## How crystals that contain niobium compare: density and mean nearest-neighbour distance

We calculated the density and mean nearest-neighbour distance of 16 crystals that contain niobium. The method was MACE-MPA-0, and the program was MACE. The results fill the table below. The mean atomic mass is not a calculated result. It follows directly from each formula.

```
crystal                 density (g/cm³)  mean atomic mass (u)  mean nearest-neighbour distance (Å)
Ta3NbC2 (P2/m)                     13.2                   110                                2.190
TiNb3 (P2/m)                        7.5                    82                                2.827
TaNbCr4 (P6_3mc)                    9.5                    80                                2.570
ZrHf2NbPb4O12 (I4/mmm)              9.0                    78                                2.224
HfNbAlC (P-6m2)                     8.2                    78                                2.399
NaNbSe2 (P6_3/mmc)                  5.5                    68                                2.720
TaNb2CN2 (I4mm)                    10.1                    68                                2.163
ZrHfNbN3 (P3m1)                     9.6                    67                                2.239
NbCoNiSi2 (I-4m2)                   7.0                    53                                2.335
Nb2CrSi6 (C222)                     5.4                    45                                2.526
K2TaNbO6 (Amm2)                     5.6                    45                                2.125
Na2TaNbO6 (Pmm2)                    5.4                    42                                2.062
HfTi2NbO8 (P2)                      5.3                    41                                1.983
NbGaO4 (P2/c)                       5.6                    38                                1.951
ZrTiNb2O8 (I4/mmm)                  5.9                    38                                2.164
NbVO5 (Cm)                          3.9                    32                                1.800
```

As a rule, the mean atomic mass goes up with the density. It is a tendency, not a law. The tendency does not hold for TaNb2CN2 and TiNb3. With 10.1 g/cm³ against 7.5 g/cm³, TaNb2CN2 has the higher density, but with 68 u against 82 u, its mean atomic mass is lower. The volume per atom of TiNb3 is 17.96 Å³. For TaNb2CN2 it is 11.14 Å³. This is why TiNb3 ends up less dense than TaNb2CN2, even though its atoms weigh more. A further case involves ZrTiNb2O8 and Nb2CrSi6. With a density of 5.9 g/cm³, ZrTiNb2O8 is ahead of Nb2CrSi6, which has 5.4 g/cm³. But the mean atomic mass of ZrTiNb2O8 comes to 38 u, and that of Nb2CrSi6 to 45 u. So the mean atomic mass of ZrTiNb2O8 is lower. Why is Nb2CrSi6 less dense than ZrTiNb2O8, when its atoms are heavier? They take up more room: 13.85 Å³ per atom against 10.59 Å³. That extra room more than makes up for the extra mass. Group the crystals by whether they contain carbon. The 3 that do have a mean density of 10.5 g/cm³. The others have 6.6 g/cm³.